# Crystals of space group P-6m2 that contain nitrogen: c-axis Drude plasma energy, volume per atom, electron–phonon coupling constant and basal-plane phonon-limited resistivity at 300 K

For 10 crystals of space group P-6m2 that contain nitrogen, the c-axis Drude plasma energy, volume per atom, electron–phonon coupling constant and basal-plane phonon-limited resistivity at 300 K were calculated with PBEsol in the unnamed plane-wave code, and the results are collected below.

```
crystal   c-axis Drude plasma energy (eV)  volume per atom (Å³)  electron–phonon coupling λ  basal-plane phonon-limited resistivity at 300 K (μΩ cm)
Nb2WCN2                             1.112                10.622                        0.24                                                     25.8
Nb2MoCN2                            1.302                10.571                        0.26                                                     22.4
Ta2NbCN2                            2.101                10.832                        0.29                                                     14.8
TiTa2N3                             1.689                10.284                        0.31                                                     20.8
ZrTiN2                              5.912                10.552                        0.31                                                     23.7
HfTiN2                              5.812                10.393                        0.34                                                     26.8
ZrHfN2                              7.121                11.599                        0.35                                                     27.6
TiTaN2                              5.981                 9.896                        0.41                                                     31.0
ZrNbN2                              5.439                11.049                        0.43                                                     31.9
TaW2N3                              5.391                10.243                        1.39                                                     36.7
```

The volume per atom does not follow the electron–phonon coupling constant in any clear way here. Of the crystals in the table, ZrHfN2 has the largest volume per atom, at 11.599 Å³, while TiTaN2 has the smallest, at 9.896 Å³.